The following 9 crystals that contain barium are shown with effective electron masses. The calculations used LDA and were run in SIESTA. The structures were relaxed with r2SCAN before these calculations. The mean atomic mass is fixed by the formula. It is not an output of the calculations.

```
crystal,mean atomic mass (u),electron mass (mₑ)
Ba2Bi2O5 (P2_1/c),85.8,0.580
Ba2NF (P-3m1),76.9,0.612
BaSn2PbO6 (P4/mmm),67.8,0.193
Ba3HfSn2O9 (P4/mmm),64.8,0.233
Ba2TaAlO6 (Fm-3m),57.9,0.808
BaSrZr2O6 (Imm2),50.3,0.625
BaSrZr2O6 (P4/mmm),50.3,0.474
Ba3ZrTi2O9 (Amm2),49.5,0.637
BaAl2B2O7 (R32),27.1,0.539
```

The effective electron mass ranges from 0.193 mₑ for BaSn2PbO6 to 0.808 mₑ for Ba2TaAlO6. The mean atomic mass and the effective electron mass show no clear relation here.